**Ionisation energy, band gap and mean nearest-neighbour distance of films that contain antimony: calculated values**

Listed below are the ionisation energy, band gap and mean nearest-neighbour distance of 16 films that contain antimony. All values were calculated at the PBEsol level, with GPAW used throughout.

| crystal | crystal structure | film | ionisation energy (eV) | band gap (eV) | mean nearest-neighbour distance (Å) |
|---|---|---|---|---|---|
| Al2SbP(11-20) | R3m | 4.1 Å | 5.580 | 1.8 | 2.39 |
| AlIn2SbAs2(11-20) | P3m1 | 4.3 Å | 5.181 | 1.5 | 2.55 |
| Al3BiSbAs(11-20) | P3m1 | 4.3 Å | 5.143 | 1.4 | 2.54 |
| AlInSbAs(11-20) | P3m1 | 8.7 Å | 5.092 | 1.2 | 2.54 |
| AlIn2Sb2P(010) | Cm | 8.8 Å | 4.978 | 1.0 | 2.52 |
| Ga2InSbAs2(100) | Imm2 | 8.4 Å | 4.759 | 0.8 | 2.52 |
| Ga3SbAs2(100) | Imm2 | 8.3 Å | 4.840 | 0.8 | 2.48 |
| AlInSbP(11-20) | R3m | 10.7 Å | 5.024 | 0.7 | 2.47 |
| AlGa2Sb2As(010) | Imm2 | 8.5 Å | 4.711 | 0.6 | 2.55 |
| Na3Sb(0001) | P6_3/mmc | 14.2 Å | 2.842 | 0.6 | 3.09 |
| GaIn2BiSb2(010) | Imm2 | 4.6 Å | 4.541 | 0.6 | 2.74 |
| Al2InSbAs2(100) | Imm2 | 10.5 Å | 4.922 | 0.5 | 2.51 |
| GaIn3Sb2As2(010) | Cm | 11.0 Å | 4.698 | 0.5 | 2.59 |
| GaSb(10-10) | wurtzite | 11.2 Å | 4.510 | 0.4 | 2.62 |
| In3SbAsP(010) | Cm | 6.5 Å | 4.898 | 0.3 | 2.60 |
| GaIn2SbAs2(100) | Imm2 | 6.5 Å | 4.888 | 0.3 | 2.56 |

Crystals with a larger band gap tend to have a higher ionisation energy as well. A departure from this tendency is seen for Na3Sb(0001) and In3SbAsP(010). Although the band gap of Na3Sb(0001) (0.6 eV) is larger than that of In3SbAsP(010) (0.3 eV), its ionisation energy is lower, at 2.842 eV against 4.898 eV. When the crystals are divided according to whether they contain aluminium, mean band gaps of 1.1 eV (for the 8 that do) and 0.5 eV (for the others) are found.